**Calculated mean nearest-neighbour distance and work function for sheets that contain selenium**

PBEsol calculations in GPAW gave the mean nearest-neighbour distance and work function listed here for 14 sheets that contain selenium.

| crystal | mean nearest-neighbour distance (Å) | work function (eV) |
|---|---|---|
| Re3Se2S4 | 2.395 | 4.256 |
| WSeS | 2.443 | 5.215 |
| TiSeS | 2.461 | 5.538 |
| Ti2Se3S | 2.479 | 5.420 |
| TiSnSe2S2 | 2.494 | 5.938 |
| TiSe2 | 2.535 | 5.341 |
| NbMoSe4 | 2.538 | 5.530 |
| HfMoSe4 | 2.566 | 5.671 |
| HfTiSe4 | 2.574 | 5.329 |
| Hf2TiSe6 | 2.585 | 5.255 |
| Hf2Sn2Se5S3 | 2.592 | 6.068 |
| Hf2TeSeS2 | 2.602 | 4.936 |
| Zr2Ti2Te7Se | 2.708 | 4.960 |
| Hf4Te5Se3 | 2.736 | 4.771 |

The data gave no sign of a clear link between work function and mean nearest-neighbour distance. The work function ranged from 4.256 eV for Re3Se2S4 to 6.068 eV for Hf2Sn2Se5S3.